Calculated substitution energy and distance to the site's neighbours for point defects in crystals that contain silicon

The table lists substitution energy and distance to the site's neighbours for 11 point defects in crystals that contain silicon. All values were calculated at the PET-OMAD-S level with UPET 0.3.1.

\begin{tabular}{lrrrr}
\hline
crystal & crystal structure & defect & substitution energy (eV) & mean distance to neighbours (Å) \\
\hline
CoNi3Si8 & Pm-3m & Sn-doped, cell of 24 atoms & 1.434 & 2.438 \\
SiGe & P3m1 & S-doped, cell of 24 atoms & 1.038 & 2.499 \\
PdSi & Pnma & Sb-doped, cell of 32 atoms & 0.984 & 2.712 \\
Si3Ge5 & Cm & In-doped, cell of 32 atoms & 0.653 & 2.558 \\
HfSiC2 & P6\_3mc & Al-doped, +0.8\% biaxial strain in the (0001) plane, cell of 32 atoms & 0.587 & 2.073 \\
LaNi2SiSn & I4mm & In-doped, cell of 25 atoms & 0.529 & 2.686 \\
SrAg2Si2 & I4/mmm & Ba-doped, cell of 25 atoms & 0.322 & 3.369 \\
TiNbSi2 & Immm & Ta-doped, cell of 32 atoms & 0.233 & 2.781 \\
SiGe3 & R3m & Ga-doped, cell of 28 atoms & 0.073 & 2.404 \\
Si3C & R3m & Mg-doped, cell of 28 atoms & -0.410 & 2.264 \\
Si3Ge4C & R3m & Ga-doped, cell of 32 atoms & -0.744 & 2.381 \\
\hline
\end{tabular}

The highest substitution energy in the table belongs to Sn-doped CoNi3Si8, at 1.434 eV. The lowest belongs to Ga-doped Si3Ge4C, at -0.744 eV. We see no clear pattern between distance to the site's neighbours and substitution energy in this set. Compare Sn-doped CoNi3Si8 and Ga-doped SiGe3. The distance to the site's neighbours is almost equal (2.438 Å and 2.404 Å). The substitution energy is clearly different (1.434 eV and 0.073 eV). All defects here carry no charge. The energies assume atoms are exchanged with the pure elements.